The table below lists maximum shift of a host atom and defect formation energy for 13 point defects in crystals that contain aluminium. All values were calculated at the PET-MAD-S 1.6 level with UPET.

```
crystal      crystal structure                                                      defect  max. shift of a host atom (Å)  defect formation energy (eV)
AlGa3In2N6                  Cm           Al-on-Ga antisite (site 2 of 3), cell of 36 atoms                          0.050                        -1.933
Al3Pd4Si                    R3                         Al-on-Si antisite, cell of 32 atoms                          0.046                        -0.824
Al2GaAs2P                 P3m1  Ga-on-Al antisite (next to 1 As and 3 P), cell of 24 atoms                          0.007                         0.418
GaAlP2                   P-4m2                         Ga-on-Al antisite, cell of 32 atoms                          0.003                         0.431
Al4CuIr                   R-3m                                Cu vacancy, cell of 23 atoms                          0.056                         1.401
AlIn5Pt3                  P3m1                  In vacancy (site 2 of 5), cell of 35 atoms                          0.186                         1.690
ScAlAg2                Heusler                                Al vacancy, cell of 31 atoms                          0.019                         2.002
Al5CuMo2                P4/mmm  Al vacancy (next to 6 Al, 2 Cu and 4 Mo), cell of 31 atoms                          0.173                         2.458
Al4CuRu                   R-3m                  Al vacancy (4-fold site), cell of 23 atoms                          0.154                         2.470
Al2GaAs3                  Imm2                           Al interstitial, cell of 31 atoms                          0.214                         2.761
AlIn5As6                    Cm           Al-on-As antisite (site 1 of 6), cell of 36 atoms                          0.177                         2.879
Al2GaIn3Sb6                 Cm                  Sb vacancy (site 6 of 6), cell of 35 atoms                          3.096                         3.266
Al5Ga2As7                   C2                  As vacancy (site 2 of 4), cell of 27 atoms                          0.443                         4.064
```

The maximum shift of a host atom and the defect formation energy broadly rise together: a larger maximum shift of a host atom usually comes with a higher defect formation energy. A counterexample is the Al-on-Ga antisite in AlGa3In2N6 against the Ga-on-Al antisite in GaAlP2: its maximum shift of a host atom is larger (0.050 Å against 0.003 Å), but its defect formation energy of -1.933 eV is lower than the 0.431 eV of the Ga-on-Al antisite in GaAlP2. The As vacancy in Al5Ga2As7 has the highest defect formation energy in this set (4.064 eV). The lowest value is that of the Al-on-Ga antisite in AlGa3In2N6 (-1.933 eV). Only neutral defects are considered. Atoms are exchanged with the pure elements.